We calculated the lattice parameter c and volume per atom for 7 crystals of space group P2 that contain nickel with PBEsol in VASP. The results are given in the table. Only the mean atomic mass was independent of the calculations, being fixed by the formula of each crystal.

| crystal | c (Å) | volume per atom (Å³) | mean atomic mass (u) |
|---|---|---|---|
| NiPdTe2Se2 | 6.645 | 20.68 | 96.4 |
| NiAuSn6Bi2 | 6.617 | 24.55 | 138.6 |
| ZrHfCoNi3Si4 | 5.489 | 13.26 | 61.7 |
| ZrHfCo3NiSi4 | 5.459 | 13.12 | 61.8 |
| FeNiW2O8 | 4.925 | 10.62 | 50.9 |
| Ti2Al5Ni | 4.801 | 15.04 | 36.2 |
| NiCu2Ag | 4.472 | 12.47 | 73.4 |

The largest lattice parameter c in the table belonged to NiPdTe2Se2, at 6.645 Å, while NiCu2Ag had the smallest lattice parameter c, at 4.472 Å. Crystals with a larger lattice parameter c mostly had a larger volume per atom as well, though the tendency was not strict. This did not hold for ZrHfCo3NiSi4 and Ti2Al5Ni. Although the lattice parameter c was larger for ZrHfCo3NiSi4 (5.459 Å) than for Ti2Al5Ni (4.801 Å), the volume per atom of ZrHfCo3NiSi4 (13.12 Å³) was smaller than that of Ti2Al5Ni (15.04 Å³).